## Calculated elastic constant C11 and elastic constant C44, elemental crystals

This data set holds 18 elemental crystals with their elastic constant C11 and elastic constant C44, all calculated with PET-OMat-S using UPET 0.3.1.

```
crystal        C11 (GPa)  C44 (GPa)
Os (hcp)          686.36      233.6
Re (hcp)          516.21      140.9
W (bcc)           490.42      137.7
Fe (hcp)          406.83      107.8
Ni (hcp)          327.59       56.0
Ni (fcc)          283.59      128.3
Fe (bcc)          203.64       98.9
Ti (P6/mmm)       203.03       49.1
Ni (bcc)          155.72      156.6
Au (hcp)          151.60       14.9
Au (P6_3/mmc)     148.92        9.4
S (Pm-3m)         136.39       18.2
Al (hcp)          121.69        4.6
Y (hcp)            58.27       18.0
Sb (fcc)           46.65        4.6
Mg (I4/mmm)        29.23       31.4
Rb (bcc)            4.21        1.1
Cs (fcc)            1.03        0.3
```

The elastic constant C11 ranged from 1.03 GPa for Cs to 686.36 GPa for Os. A higher elastic constant C11 tended to go with a higher elastic constant C44 in this table. An example that did not follow was Fe (hcp) against Ni (bcc). The elastic constant C11 was 406.83 GPa for Fe (hcp) and 155.72 GPa for Ni (bcc), yet the elastic constant C44 of Fe (hcp) (107.8 GPa) was lower than that of Ni (bcc) (156.6 GPa).